Results for crystals that contain nickel: formation energy, degree of spin polarisation near the Fermi level, density of states near the Fermi level and net spin moment per atom

The table lists formation energy, degree of spin polarisation near the Fermi level, density of states near the Fermi level and net spin moment per atom for 10 crystals that contain nickel, calculated with PBE in VASP.

\begin{tabular}{lrrrr}
\hline
crystal & formation energy (eV/atom) & degree of spin polarisation (\%) & DOS within 0.2 eV of the Fermi level (states/eV per atom) & net moment per atom (μB) \\
\hline
Ni5Cu3 (I4/mmm) & 0.0407 & 53.97 & 1.2 & 0.2 \\
FeNi2Rh (Pmm2) & -0.0602 & 9.96 & 0.9 & 1.2 \\
FeNiF4 (Cmmm) & -1.8310 & 1.03 & 0.7 & 0.4 \\
NiSnBi2O6 (Cm) & -1.1525 & 0.48 & 0.0 & 0.2 \\
ZnFeNiAu (Pmm2) & 0.0601 & 61.00 & 0.9 & 0.8 \\
CoNiCu (Imm2) & 0.0879 & 73.94 & 1.2 & 0.8 \\
K2ZrNiO4 (F-43m) & -1.7282 & 94.94 & 0.7 & 0.3 \\
NiCu2Ir (P3m1) & 0.0834 & 33.79 & 1.1 & 0.2 \\
TiFeCoNi (P4mm) & -0.1772 & 60.10 & 0.9 & 0.8 \\
LuNiAg2O4 (C2/m) & -1.4151 & 89.42 & 0.2 & 0.1 \\
\hline
\end{tabular}

Across the table, densities of states near the Fermi level and formation energies mostly rise together. Not every pair follows the rule. The density of states near the Fermi level of FeNiF4 is higher than that of NiSnBi2O6, 0.7 states/eV per atom against 0.0 states/eV per atom, yet its formation energy, -1.8310 eV/atom, is lower than that of NiSnBi2O6, -1.1525 eV/atom. The mean density of states near the Fermi level is 0.3 states/eV per atom for the 3 crystals that contain oxygen and 1.0 states/eV per atom for all others.